Here 6 crystals that contain caesium are set side by side by their bulk modulus, band gap and shear modulus. Every value was computed with PBEsol+D3 using GPAW 26.7.0.

| crystal | structure | bulk modulus (GPa) | band gap (eV) | shear modulus (GPa) |
|---|---|---|---|---|
| CsNa2Sb | Heusler | 20 | 0.701 | 11 |
| CsCdBr3 | cubic perovskite | 34 | 0.691 | 16 |
| CsNa2Bi | Heusler | 17 | 0.214 | 11 |
| CsZnCl3 | cubic perovskite | 44 | 1.427 | 24 |
| CsNa2As | Heusler | 20 | 0.654 | 4 |
| CsGeBr3 | cubic perovskite | 31 | 0.250 | 17 |

There is a general trend linking the two properties. Crystals whose bulk modulus is higher mostly have a band gap that is larger too. Not every crystal follows suit. Although CsGeBr3 exceeds CsNa2Sb in bulk modulus, with 31 GPa against 20 GPa, its band gap of 0.250 eV is smaller than that of CsNa2Sb, which is 0.701 eV.

CsNa2Bi has the smallest band gap in the table (0.214 eV), and CsZnCl3 the largest (1.427 eV). The series CsNa2As 0.654 eV, CsNa2Sb 0.701 eV, CsNa2Bi 0.214 eV shows no steady trend in the band gap as one element is swapped for its heavier group neighbours.